**Sheets that contain selenium: net spin moment per atom and band gap**

For 6 sheets that contain selenium, the table gives the net spin moment per atom and band gap as calculated with LDA in FLEUR. Before these calculations, the crystal structures are relaxed with PBE.

| crystal | net moment per atom (μB) | band gap (eV) |
|---|---|---|
| MnBi2Te2Se2 | 0.71 | 0.37 |
| VTeSe | 0.23 | 0.00 |
| MnSb2Te2Se2 | 0.71 | 0.25 |
| La2MnTe2Se2 | 0.71 | 0.57 |
| ZrVSe4 | 0.17 | 0.00 |
| HfVTe2Se2 | 0.22 | 0.00 |

Separating the 3 crystals that contain vanadium from the rest gives mean values of band gap of 0.00 eV and 0.40 eV, respectively. The band gap and the net spin moment per atom follow a common tendency, with a larger band gap generally going with a larger net spin moment per atom.